# Computed values for films that contain silver: surface energy, density of states near the Fermi level and work function

Calculations with LDA in VASP 6.6.1 gave the surface energy, density of states near the Fermi level and work function of 10 films that contain silver. The table below shows the results.

\begin{tabular}{lrrrrr}
\hline
crystal & crystal structure & film & surface energy (J/m²) & DOS within 0.2 eV of the Fermi level (states/eV per atom) & work function (eV) \\
\hline
Ti2Ag(001) & I4/mmm & 5.9 Å & 2.99 & 2.09 & 4.4 \\
TiAg(110) & P4/nmm & 4.0 Å & 1.87 & 1.29 & 4.2 \\
Ti2InAg(110) & P4mm & 4.6 Å & 1.38 & 1.47 & 4.6 \\
CoAg(11-20) & WC type & 7.9 Å & 1.33 & 1.06 & 4.6 \\
Ag3Au(001) & C2/m & 9.8 Å & 1.30 & 0.27 & 5.0 \\
Ti3AgS3(0001) & P6\_3/mmc & 6.7 Å & 1.07 & 1.09 & 4.2 \\
Cu2AgSn(010) & P2\_1/m & 6.5 Å & 1.05 & 0.31 & 4.8 \\
SrCuAgSi(11-20) & R3m & 4.2 Å & 1.03 & 0.40 & 3.8 \\
MgAg(11-20) & R-3m & 8.9 Å & 0.99 & 0.37 & 3.6 \\
Ag2F(10-10) & CdI2 type & 7.5 Å & 0.95 & 0.16 & 5.2 \\
\hline
\end{tabular}

The surface energy of Ti2Ag(001) is 2.99 J/m². This is the highest value in the table. The surface energy of Ag2F(10-10) is the lowest, at 0.95 J/m². Most crystals with a higher surface energy also show a higher density of states near the Fermi level. The tendency does not hold for Ag3Au(001) and SrCuAgSi(11-20). The surface energy of Ag3Au(001) is higher: 1.30 J/m² against 1.03 J/m². But its density of states near the Fermi level is lower: 0.27 states/eV per atom against 0.40 states/eV per atom. With a surface energy of 1.07 J/m², Ti3AgS3(0001) is close to Cu2AgSn(010) at 1.05 J/m². Yet the density of states near the Fermi level of Ti3AgS3(0001) is 1.09 states/eV per atom, against 0.31 states/eV per atom for Cu2AgSn(010). The 4 crystals that contain titanium have a mean surface energy of 1.83 J/m². The others have a mean of 1.11 J/m².